### Results for crystals that contain sulfur: band gaps

The table lists the band gaps of 8 crystals that contain sulfur, calculated with TASK in GPAW 26.7.0. The structures used here are those obtained by relaxation with HSE06+D3. The column of mean atomic mass derives from composition alone.

| crystal | structure | band gap (eV) | mean atomic mass (u) |
|---|---|---|---|
| CS2 | rutile | 4.0 | 25.4 |
| ZrS3 | P2_1/m | 1.9 | 46.9 |
| GaS | R-3m | 2.8 | 50.9 |
| ZrS2 | CdI2 type | 1.8 | 51.8 |
| MoS2 | P6_3/mmc | 1.3 | 53.4 |
| SnS2 | CdI2 type | 2.4 | 60.9 |
| ZrSeS | P2/m | 1.2 | 67.4 |
| WS2 | R3m | 1.5 | 82.7 |

No crystal in the table exceeds the band gap of CS2, which is 4.0 eV. None falls below that of ZrSeS, which is 1.2 eV. The mean atomic mass and the band gap broadly move in opposite directions across the table. The trend does not hold for SnS2 against ZrS2. Although SnS2 has a higher mean atomic mass, 60.9 u compared with 51.8 u, its band gap of 2.4 eV is larger than the 1.8 eV of ZrS2.